**How crystals that contain potassium differ in elastic constant C11, volume per atom and elastic constant C13**

Collected below are 8 crystals that contain potassium and their elastic constant C11, volume per atom and elastic constant C13, each value the result of a MACE-MPA-0 calculation in MACE.

| crystal | C11 (GPa) | volume per atom (Å³) | C13 (GPa) |
|---|---|---|---|
| KAsO2 (R-3m) | 166.91 | 14.70 | 41.2 |
| KLiNbBiO6 (R3) | 115.64 | 13.85 | 12.9 |
| KLaHf2Se6 (P4/mmm) | 103.52 | 28.02 | 34.1 |
| K2SrC2O6 (R-3m) | 100.20 | 15.68 | 20.7 |
| KSr2AsCl2 (P-6m2) | 44.41 | 32.22 | 5.9 |
| KPbAs (P6_3/mmc) | 36.14 | 35.84 | 8.1 |
| Rb3K3Bi2 (P-6m2) | 15.03 | 49.76 | 4.4 |
| KSe3Cl (R3m) | 3.71 | 31.98 | 2.9 |

Rb3K3Bi2 tops the list for volume per atom with 49.76 Å³, while KLiNbBiO6 comes last with 13.85 Å³. Where the volume per atom is larger, the elastic constant C11 is mostly lower. Not every pair fits. With a volume per atom of 35.84 Å³, KPbAs is ahead of KSe3Cl at 31.98 Å³, but its elastic constant C11 of 36.14 GPa is higher than the 3.71 GPa of KSe3Cl. Among the 3 crystals that contain oxygen, the mean volume per atom is 14.74 Å³. For all the others it is 35.56 Å³. Not every crystal listed here is guaranteed to be makeable. Calculations of this kind cannot settle that, and some exist only on paper.